**Computed density, volume per atom, formation energy and minimum direct gap for crystals of space group P2**

The table below lists the density, volume per atom, formation energy and minimum direct gap of 12 crystals of space group P2, all calculated with PBE in CP2K.

```
crystal	density (g/cm³)	volume per atom (Å³)	formation energy (eV/atom)	minimum direct gap (eV)
CdHgTeS	6.87	28.6	-0.2631	0.394
WSn3O8	6.87	13.5	-1.6004	1.067
HfSiGePbO8	7.71	11.0	-1.9702	1.130
ZrGePbO6	3.79	22.7	-1.6678	2.127
HfTi3O8	5.69	10.9	-3.1618	2.669
WSiGeO6	3.76	18.7	-2.0251	3.385
TaNbAl2O8	6.14	10.3	-2.8647	3.501
LuScTaNbO8	7.02	12.3	-3.1762	3.593
SiGeO4	3.37	13.5	-2.0797	4.082
YScTa2O8	6.98	12.4	-3.2874	4.235
Zr3HfO8	6.37	12.6	-3.4456	4.302
HfSiO4	4.76	15.7	-3.0290	4.825
```

A larger minimum direct gap tended to go with a lower formation energy in this table. SiGeO4 and HfTi3O8 were one exception. Although SiGeO4 had the larger minimum direct gap (4.082 eV, against 2.669 eV for HfTi3O8), its formation energy of -2.0797 eV/atom was higher than the -3.1618 eV/atom of HfTi3O8. CdHgTeS came out with the highest formation energy (-0.2631 eV/atom), while Zr3HfO8 had the lowest formation energy (-3.4456 eV/atom).